I've put the volume per atom and density of 13 crystals of space group P1 that contain sulfur into the table below. The figures come from PET-OMat-S calculations run in UPET 0.3.1. The mean atomic mass isn't a calculated result, of course: it follows directly from the formula. The calculations don't establish that all of these crystals can be made. Some are purely hypothetical.

```
crystal         volume per atom (Å³)  density (g/cm³)  mean atomic mass (u)
Zn4Hg5Te6S3                     30.2             6.51                118.12
Hf2Sn2Te3Se4S                   36.8             4.98                110.43
HfSnTeSe2S                      35.7             4.77                102.47
InAgTeS                         29.8             5.32                 95.59
MgZnCd2Te2S2                    28.5             4.62                 79.23
Zn2HgS3                         20.3             5.83                 71.25
Fe4Sb3AsS4                      16.1             6.80                 65.99
Mg3Zn2Cd5Se4S6                  25.3             4.18                 63.70
AlGaIn2SeS5                     21.1             4.46                 56.56
Mg2Zn2TeSeS2                    24.8             3.76                 56.26
Al2Ga2Se3S3                     24.5             3.57                 52.65
Li6Sb2Se3S3                     22.1             3.31                 44.16
Li4SiGeS6                       20.3             2.19                 26.74
```

The volume per atom ranges from 16.1 Å³ for Fe4Sb3AsS4 up to 36.8 Å³ for Hf2Sn2Te3Se4S. On the whole, crystals with a higher mean atomic mass also have a larger volume per atom, though not without exceptions. Take Zn2HgS3 and Mg2Zn2TeSeS2, which do not fit: the mean atomic mass of Zn2HgS3 is higher (71.25 u, against 56.26 u for Mg2Zn2TeSeS2), whilst its volume per atom is smaller (20.3 Å³, against 24.8 Å³). Comparing Fe4Sb3AsS4 with Al2Ga2Se3S3 turns up another exception. The mean atomic mass of Fe4Sb3AsS4 is higher at 65.99 u, against 52.65 u for Al2Ga2Se3S3, whereas its volume per atom is smaller, at 16.1 Å³ against 24.5 Å³. If you take the 6 crystals that contain tellurium, their mean volume per atom comes to 31.0 Å³, against 21.4 Å³ for the remainder.